**Crystals that contain aluminium compared by minimum direct gaps**

The table below lists the minimum direct gaps of 8 crystals that contain aluminium, calculated with TPSS in VASP. Relaxation of the crystal structures had been carried out with PBEsol beforehand. The column for mean atomic mass follows from each formula and is not an output of the calculations.

```
crystal             minimum direct gap (eV)  mean atomic mass (u)
YAl3O6 (R3)                             5.2                 26.58
AlBN2 (Pmc2_1)                          4.6                 16.45
Al5GaN6 (P3m1)                          3.4                 24.06
Al5GaP6 (P3m1)                          2.1                 32.54
Al5GaAs6 (P3m1)                         1.4                 54.51
SrTiAl2O6 (P4/mmm)                      0.9                 28.54
InAlSb2 (P3m1)                          0.6                 96.33
Al2InSb2As (I-4m2)                      0.5                 81.20
```

- As a general tendency, a higher mean atomic mass goes with a smaller minimum direct gap in this table.
- Against the tendency, YAl3O6 shows a higher mean atomic mass than AlBN2 (26.58 u vs. 16.45 u), while its minimum direct gap is larger (5.2 eV vs. 4.6 eV).
- Each step in Al5GaN6 3.4 eV, Al5GaP6 2.1 eV, Al5GaAs6 1.4 eV swaps one element for a heavier member of the same group, and each step lowers the minimum direct gap.
- At the top of the minimum direct gap range sits YAl3O6 with 5.2 eV. At the bottom is Al2InSb2As with 0.5 eV.